Calculated net spin moment per atom and lattice parameter a of crystals of the CsCl type

The following values of net spin moment per atom and lattice parameter a were computed for 8 crystals of the CsCl type. All calculations were performed with LDA in SIESTA.

| crystal | net moment per atom (μB) | a (Å) |
|---|---|---|
| CoSi | 0.092 | 2.73 |
| MnFe | 1.454 | 2.75 |
| NiCu | 0.000 | 2.75 |
| MnNi | 2.062 | 2.83 |
| CoW | 0.000 | 2.94 |
| TaCo | 0.000 | 3.00 |
| FeAg | 1.377 | 3.03 |
| MnAu | 1.959 | 3.12 |

Of the crystals listed, MnAu has the largest lattice parameter a (3.12 Å), while CoSi has the smallest lattice parameter a (2.73 Å). The net spin moment per atom and the lattice parameter a appear to vary independently of each other in this set.